Volume per atom and lattice parameter c of crystals of space group I-42m from calculation

For 14 crystals of space group I-42m, we calculated the volume per atom and lattice parameter c with MS0, using VASP. The results are given below.

```
crystal     volume per atom (Å³)   c (Å)
TlAgHg2Te4                  34.2  13.002
Li3PS4                      19.2  10.093
InAgHg2Te4                  33.8  12.880
InCd2AgSe4                  28.5  12.092
InCd2AuSe4                  28.1  12.112
Ga4GeSb2Te                  27.7  12.155
Ag3PS4                      21.8  10.835
Au3PS4                      20.7  10.795
Zr3HfO8                     11.3  10.507
BeAg2SnSe4                  24.3  12.550
ZrHf3O8                     11.1  10.445
Cu3PS4                      17.1  10.211
LiInCd2Se4                  27.6  12.012
InCd2CuSe4                  26.7  12.039
```

- The largest volume per atom in the set belongs to TlAgHg2Te4, at 34.2 Å³, while ZrHf3O8 has the smallest volume per atom, at 11.1 Å³.
- Where the lattice parameter c is larger, the volume per atom is usually larger too.
- BeAg2SnSe4 departs from this trend. Its lattice parameter c is larger than that of InCd2AgSe4 (12.550 Å against 12.092 Å), yet its volume per atom is smaller (24.3 Å³ against 28.5 Å³).
- The mean volume per atom is 31.9 Å³ among the 3 crystals that contain tellurium and 21.5 Å³ among the rest.